# Calculated lattice parameter a, shear modulus, Debye temperature and Poisson's ratio of crystals of space group P2/m that contain gold

Calculated values of the lattice parameter a, shear modulus, Debye temperature and Poisson's ratio for 11 crystals of space group P2/m that contain gold are summarized below. The calculations used PET-OMat-S as implemented in UPET.

```
crystal     a (Å)  shear modulus (GPa)  elastic Debye temperature (K)  Poisson's ratio
Co2NiAuSn4   5.26                   38                          252.8           0.3366
CoNi2AuSn4   5.21                   37                          248.3           0.3404
LaAlAu3Si    5.42                   38                          230.4           0.3279
LaAlGaAu3    5.46                   36                          217.6           0.3365
CdAuPdPt     4.89                   39                          210.2           0.3768
In2NiAu      5.67                   29                          209.6           0.3505
LaAlAu3Ge    5.50                   30                          200.7           0.3474
Ag2Au2Pt     5.01                   32                          188.0           0.3872
NiAu3Sn4     5.44                   21                          170.6           0.3740
Au3PdSn4     5.58                   16                          143.7           0.3981
InCuAu2Sn4   5.54                   10                          121.6           0.4122
```

The lattice parameter a ranges from 4.89 Å for CdAuPdPt to 5.67 Å for In2NiAu. The lattice parameter a and the shear modulus broadly move in opposite directions: a larger lattice parameter a usually goes with a lower shear modulus. Compared with Ag2Au2Pt, LaAlAu3Si has a larger lattice parameter a (5.42 Å versus 5.01 Å) but a shear modulus that is higher (38 GPa versus 32 GPa), contrary to the general tendency. The lattice parameter a hardly distinguishes LaAlAu3Si from NiAu3Sn4, with 5.42 Å and 5.44 Å. Their shear moduli, however, are 38 GPa and 21 GPa.